**Computed volume per atom and density of crystals of space group Pm-3m**

Computed values of the volume per atom and density are given for 21 crystals of space group Pm-3m. We used r2SCAN within VASP. The mean atomic mass follows from the composition. It is not an output of the calculations.

```
crystal  volume per atom (Å³)  mean atomic mass (u)  density (g/cm³)
B6As                    10.31                    20             3.22
Li3BrO                  12.31                    23             3.15
YB6                      9.77                    22             3.73
Li3HS                   10.82                    11             1.65
Hg                      27.74                   201            12.01
Pb                      33.20                   207            10.36
Na3HSe                  18.06                    30             2.74
CaPb3S4                 25.97                    99             6.31
Sr                      56.12                    88             2.59
Al                      19.58                    27             2.29
Be                      10.25                     9             1.46
Te                      32.17                   128             6.59
Na3SF                   27.29                    24             1.46
Mg3SiO                  14.55                    23             2.67
Cs                     127.31                   133             1.73
La                      35.98                   139             6.41
Bi                      34.66                   209            10.01
Sb                      29.67                   122             6.82
Tl                      32.25                   204            10.52
Mg3SnO                  16.30                    42             4.23
Pt3AlC                  14.35                   125            14.45
```

In most cases, the crystals with a larger volume per atom also have a higher mean atomic mass. An exception appears for Sr and Hg. Their volumes per atom are 56.12 Å³ and 27.74 Å³, so the volume per atom of Sr is larger. Their mean atomic masses are 88 u and 201 u, so the mean atomic mass of Sr is lower. At 127.31 Å³, Cs shows the largest volume per atom of the set. YB6 shows the smallest, with 9.77 Å³.